### Films that contain nitrogen and their work function and density of states near the Fermi level

The table below lists work function and density of states near the Fermi level for 9 films that contain nitrogen, all calculated with LDA in VASP 6.6.1. The crystal structures had been relaxed with PBE before these calculations.

| crystal | crystal structure | film | work function (eV) | DOS within 0.2 eV of the Fermi level (states/eV per atom) |
|---|---|---|---|---|
| HfTi2CN2(010) | Immm | 8.9 Å | 3.39 | 0.32 |
| ZrTi2N3(001) | Immm | 18.6 Å | 3.74 | 0.44 |
| HfN(10-10) | NiAs type | 10.9 Å | 3.96 | 0.39 |
| TaN(10-10) | NiAs type | 7.6 Å | 4.64 | 0.48 |
| TiN(110) | rock salt | 6.0 Å | 3.67 | 0.56 |
| Zr2TaN3(10-10) | – | 8 Å, Ta at the surface | 4.06 | 0.36 |
| NbN(11-20) | WC type | 10.3 Å | 4.33 | 0.48 |
| HfMoN2(11-20) | P-6m2 | 5.5 Å | 3.92 | 0.26 |
| TiCrN2(110) | P4/mmm | 8.4 Å | 3.78 | 0.63 |

Of the crystals listed, TaN(10-10) has the largest work function, 4.64 eV, and HfTi2CN2(010) the smallest, 3.39 eV. Sorting the table by work function does not bring the densities of states near the Fermi level into any clear order. ZrTi2N3(001) and TiCrN2(110) have nearly the same work function, 3.74 eV and 3.78 eV, but clearly different densities of states near the Fermi level, 0.44 states/eV per atom and 0.63 states/eV per atom. A mean work function of 3.65 eV holds for the 4 crystals that contain titanium. For the remaining crystals it is 4.18 eV.